For this exercise we take 7 crystals that contain vanadium and tabulate their density of states near the Fermi level and net spin moment per atom. Every value was calculated with LDA, using SIESTA.

```
crystal       structure  DOS within 0.2 eV of the Fermi level (states/eV per atom)  net moment per atom (μB)
NbVO4              Cmmm                                                       0.59                      0.28
VPO4               Cmmm                                                       0.38                      0.21
VCrTe4             P2/m                                                       0.76                      0.57
VPtSi      half-Heusler                                                       0.84                      0.33
NbVO4             I-4m2                                                       0.62                      0.30
VMn2Si          Heusler                                                       0.81                      0.00
V4CoNiPt2            Pm                                                       1.31                      0.00
```

Knowing the net spin moment per atom of a crystal in this table tells us little about its density of states near the Fermi level.